This table holds band gaps of 15 crystals that contain oxygen. None of it is measured. I calculated everything with AK13 in VASP 6.6.1. All structures had been relaxed with r2SCAN first. The mean atomic mass follows from the formula alone.

```
crystal            mean atomic mass (u)  band gap (eV)
CsAl2AgO4 (P-6m2)                  44.8            0.0
CdPbO3 (R-3)                       73.5            0.7
Al2AgAuO4 (P-6m2)                  52.9            0.9
Al2CuAgO4 (P-6m2)                  36.2            1.4
Pb3O4 (Pbam)                       97.9            1.7
ScPO4 (Cmmm)                       23.3            2.2
Ca3HfTiO7 (I4mm)                   38.2            2.2
BaTiO3 (P4mm)                      46.6            2.3
CdSnO3 (R-3)                       55.8            2.4
SrSnO3 (Imma)                      50.9            2.7
LiAl2AgO4 (P-6m2)                  29.1            2.9
SnPbO3 (R-3)                       74.8            4.1
ZrO2 (P4_2/nmc)                    41.1            4.5
ZrHfO4 (P-4m2)                     55.6            4.8
Ca2MgO3 (P-3m1)                    25.4            5.3
```

Of all entries, Ca2MgO3 has the largest band gap (5.3 eV) and CsAl2AgO4 the smallest (0.0 eV). The mean atomic mass does not track the band gap here, as far as I can see.